## Calculated elastic constant C44, transverse speed of sound and volume per atom across crystals of space group P4/mmm that contain molybdenum

For 8 crystals of space group P4/mmm that contain molybdenum, the table reports elastic constant C44, transverse speed of sound and volume per atom. All entries come from PET-MAD-S 1.6 calculations run in UPET.

| crystal | C44 (GPa) | transverse speed of sound (km/s) | volume per atom (Å³) |
|---|---|---|---|
| TaNb2Mo3 | 54.8 | 2.51 | 16.8 |
| NbMo3 | 67.5 | 2.82 | 16.2 |
| Ti2RuMo | 51.5 | 2.87 | 15.2 |
| TiMo3 | 68.4 | 2.95 | 15.8 |
| VZn6Mo | 100.3 | 3.07 | 13.7 |
| HfMoC2 | 100.8 | 3.47 | 11.2 |
| ZrMoC2 | 102.5 | 4.05 | 11.5 |
| WMoO6 | 63.2 | 4.51 | 13.6 |

Sorting by volume per atom shows a tendency: the larger the volume per atom, the lower the transverse speed of sound, with some departures. WMoO6 and HfMoC2 run against this tendency: WMoO6 has the larger volume per atom of the two (13.6 Å³ against 11.2 Å³), yet its transverse speed of sound is higher (4.51 km/s against 3.47 km/s). For VZn6Mo and WMoO6, the volume per atom hardly differs (13.7 Å³ against 13.6 Å³), while the transverse speed of sound does (3.07 km/s against 4.51 km/s).